The table below lists the density, shear modulus and longitudinal speed of sound of 6 crystals that contain nitrogen. All values were calculated with PBEsol in VASP.

| crystal | density (g/cm³) | shear modulus (GPa) | longitudinal speed of sound (km/s) |
|---|---|---|---|
| Ga3As2N (I-4m2) | 5.63 | 48 | 5.233 |
| Al2GaAs2N (I-4m2) | 4.52 | 48 | 5.935 |
| YSc2GaN4 (I4/mmm) | 5.40 | 122 | 8.142 |
| Zr2CN (Pmmn) | 7.04 | 182 | 8.382 |
| CrMoN2 (Pmm2) | 8.19 | 200 | 8.848 |
| TaMo2N3 (R32) | 11.29 | 205 | 7.552 |

Averaged over the 3 crystals that contain gallium, the shear modulus is 73 GPa. For the remaining crystals the mean is 196 GPa. The shear modulus and the density tend to go together in this table: a higher shear modulus usually comes with a higher density. YSc2GaN4 and Ga3As2N go against this trend. YSc2GaN4 has the higher shear modulus of the two (122 GPa against 48 GPa), yet its density (5.40 g/cm³) is lower than that of Ga3As2N (5.63 g/cm³).